### Films with (001) faces that contain sulfur compared by surface energy and band gap

This table covers 6 films with (001) faces that contain sulfur. Its columns give the surface energy and band gap, computed with LDA using CP2K.

| crystal | crystal structure | film | surface energy (J/m²) | band gap (eV) |
|---|---|---|---|---|
| CuS2(001) | Pa-3 | 11.4 Å | 0.44 | 0.000 |
| SnPb2S3(001) | Immm | 12.4 Å | 0.47 | 0.446 |
| PbS(001) | rock salt | 8.8 Å | 0.40 | 0.760 |
| SnSO(001) | P2_13 | 11.5 Å | 0.88 | 0.941 |
| CdBiS2Cl(001) | Pnma | 6.3 Å | 0.62 | 0.984 |
| ZrSO(001) | P2_13 | 11.3 Å | 1.78 | 1.815 |

Put the surface energy next to the band gap. Where the surface energy is higher, the band gap is mostly larger as well. CuS2(001) and PbS(001) break the pattern. The surface energy of CuS2(001) is higher: 0.44 J/m² against 0.40 J/m². But its band gap is smaller: 0.000 eV against 0.760 eV. ZrSO(001) has the largest band gap here, 1.815 eV. CuS2(001) has the smallest, 0.000 eV.